Outward shift of the neighbours, defect formation energy and density of states near the Fermi level for a set of point defects in crystals that contain platinum

For this exercise we took 8 point defects in crystals that contain platinum and calculated their outward shift of the neighbours, defect formation energy and density of states near the Fermi level with LDA, using the unnamed code. The results are in the table.

| crystal | crystal structure | defect | mean outward shift of neighbours (Å) | defect formation energy (eV) | DOS within 0.4 eV of the Fermi level (states/eV per atom) |
|---|---|---|---|---|---|
| MnCoNi3Pt3 | P-4m2 | Pt-on-Ni antisite (next to 2 Co, 2 Mn, 2 Ni and 6 Pt), cell of 32 atoms | 0.0 | 0.087 | 1.34 |
| Nb2PtIrMo4 | Pm | Nb vacancy (site 1 of 2), cell of 31 atoms | -0.1 | 3.038 | 0.97 |
| Fe3CoNiPt | P3m1 | Co-on-Fe antisite (next to 3 Co, 6 Fe, 3 Ni and 2 Pt), cell of 36 atoms | 0.0 | -0.067 | 0.96 |
| BaPtP | P2_13 | Pt vacancy, cell of 23 atoms | 0.1 | 2.110 | 0.40 |
| Cu4Pt | R-3m | Cu vacancy (next to 9 Cu and 3 Pt), cell of 34 atoms | 0.0 | 1.266 | 0.34 |
| Pt2SiGe | Pmc2_1 | Si-on-Pt antisite (next to 2 Ge, 4 Pt and 4 Si), cell of 32 atoms | 0.0 | 2.695 | 0.29 |
| PdPtSiGe | Pm | Si vacancy (next to 2 Pd and 4 Pt), cell of 31 atoms | 0.0 | 1.528 | 0.26 |
| HgPt2Se3 | P-3m1 | Hg vacancy, cell of 35 atoms | 0.0 | 1.123 | 0.20 |

We looked for a trend between the outward shift of the neighbours and the density of states near the Fermi level and did not find one in this table. The density of states near the Fermi level was highest for the Pt-on-Ni antisite in MnCoNi3Pt3 at 1.34 states/eV per atom and lowest for the Hg vacancy in HgPt2Se3 at 0.20 states/eV per atom.